Each row is one of 19 elemental crystals. The columns hold the density and volume per atom. We calculated them in VASP with r2SCAN.

```
crystal  structure  density (g/cm³)  volume per atom (Å³)
Rb             hcp              1.5                  95.7
Sc             hcp              3.0                  24.9
Sb             fcc              7.4                  27.1
Ga          P3_121              6.2                  18.7
Sb             hcp              7.5                  27.0
Ir         diamond             15.1                  21.1
Sb          P6/mmm              7.1                  28.7
N            Pm-3m              3.7                   6.3
P            Pm-3n              3.5                  14.6
Os             bcc             21.7                  14.5
Gd             fcc              7.4                  35.1
Cl             bcc              2.8                  20.9
Bi          P2_1/m             10.1                  34.3
Ce             bcc              8.7                  26.6
Mg          I4/mmm              1.8                  22.4
Hg         diamond              8.5                  39.0
Au        I4_1/amd             17.0                  19.3
Y           I4/mmm              4.5                  33.0
Tl            R-3m             11.2                  30.2
```

In this table, the density and the volume per atom show no clear relation. Density is the mean atomic mass divided by the volume per atom. With mass in u and volume in Å³, multiply by 1.6605 to get g/cm³.